In this round I calculated mean nearest-neighbour distance and density for 10 crystals of four elements using VASP with PBEsol, and I list the values here. The mean atomic mass column is taken from the formulas and not from any of the runs.

| crystal | structure | mean nearest-neighbour distance (Å) | density (g/cm³) | mean atomic mass (u) |
|---|---|---|---|---|
| CsKMnH6 | F-43m | 1.957 | 2.50 | 25.89 |
| K3NaBr2O | I4mm | 2.603 | 2.56 | 45.16 |
| Na2BrClO6 | Cm | 1.744 | 2.65 | 25.73 |
| YInAsBr3 | Pmmm | 2.761 | 4.76 | 86.39 |
| GaIn3As2P2 | Cm | 2.478 | 5.12 | 78.25 |
| Y4Sc3AlN8 | P2/m | 2.276 | 5.27 | 39.35 |
| ScTlSeS | P2_1/m | 2.740 | 6.33 | 90.09 |
| La2ZrCoO6 | P4/mmm | 2.083 | 6.94 | 52.40 |
| Lu2TaNbO8 | Immm | 2.010 | 8.18 | 62.65 |
| Al4Co2NiIr | Pmmm | 2.468 | 8.26 | 59.59 |

Broadly, a crystal with a larger mean nearest-neighbour distance also has a higher mean atomic mass in these results. The trend does not hold for K3NaBr2O and Lu2TaNbO8. Although the mean nearest-neighbour distance of K3NaBr2O is larger (2.603 Å compared with 2.010 Å), its mean atomic mass of 45.16 u is lower than the 62.65 u of Lu2TaNbO8. YInAsBr3 comes out with the largest mean nearest-neighbour distance in the table, 2.761 Å, while the smallest mean nearest-neighbour distance, 1.744 Å, belongs to Na2BrClO6.